## Calculated minimum direct gap and formation energy of crystals of space group C2

In the table that follows, 10 crystals of space group C2 are listed together with their minimum direct gap and formation energy. These values were not measured but calculated, with PBE in GPAW.

```
crystal       minimum direct gap (eV)  formation energy (eV/atom)
ZrSiO4                            4.9                       -2.98
Al3As2PO12                        4.2                       -2.13
Zr3Hf3Si2O16                      4.2                       -3.22
Sc2TaNbO8                         3.6                       -3.09
MgSi2SnO7                         3.4                       -2.41
Al5Sb2As3                         1.4                       -0.35
CdSi2PbO7                         1.4                       -1.88
GaAlAs2                           0.9                       -0.41
Zn2GeP2I2                         0.9                       -0.16
GaTlTeSe                          0.5                       -0.28
```

In most cases, a crystal with a larger minimum direct gap than another had a lower formation energy. This did not hold for ZrSiO4 and Zr3Hf3Si2O16. The minimum direct gap of ZrSiO4 was larger (4.9 eV against 4.2 eV), while its formation energy was higher (-2.98 eV/atom against -3.22 eV/atom). Among the crystals of the table, Zn2GeP2I2 had the highest formation energy, at -0.16 eV/atom, and Zr3Hf3Si2O16 the lowest, at -3.22 eV/atom.